**Table of volume per atom and formation energy for crystals that contain hafnium**

Below are 14 crystals that contain hafnium. Their volume per atom and formation energy come from calculations with BEEF-vdW in VASP. The mean atomic mass follows from the formula alone. It is not a result of the calculations.

```
crystal,structure,volume per atom (Å³),mean atomic mass (u),formation energy (eV/atom)
Hf2TiC3,I4/mmm,11.9,73.5,-0.9167
HfO2,P2_1/c,11.7,70.2,-3.5929
HfRuSi,Pnma,15.9,102.5,-0.8937
HfNiSi2,Pmn2_1,14.2,73.3,-0.5438
Hf4C3N,Pm-3m,12.3,95.5,-1.2315
ZrHfO4,Pc,11.9,55.6,-3.5399
Zr2Hf2C,P4/mmm,19.4,110.3,-0.2786
HfTiGe2O8,I-4,10.3,41.6,-2.4200
HfMo2C3,P-3m1,11.1,67.7,-0.2725
Hf2O,CdI2 type,15.6,124.3,-1.7231
Hf3CuN4,Pm-3m,11.4,81.9,-1.2174
HfMo3N4,I4/mmm,10.6,65.3,-0.4231
HfTiO,P2/c,14.1,80.8,-1.7267
HfPtSi,Pnma,16.3,133.9,-1.0572
```

Zr2Hf2C has the largest volume per atom in the table, at 19.4 Å³. HfTiGe2O8 has the smallest volume per atom, at 10.3 Å³. The mean atomic mass and the volume per atom tend to rise together. A crystal with a higher mean atomic mass usually has a larger volume per atom too. Hf3CuN4 and HfNiSi2 go against this trend. The mean atomic mass of Hf3CuN4 is higher (81.9 u against 73.3 u). But its volume per atom is smaller (11.4 Å³ against 14.2 Å³). The mean volume per atom is 15.5 Å³ for the 3 crystals that contain silicon. It is 12.8 Å³ for the other crystals.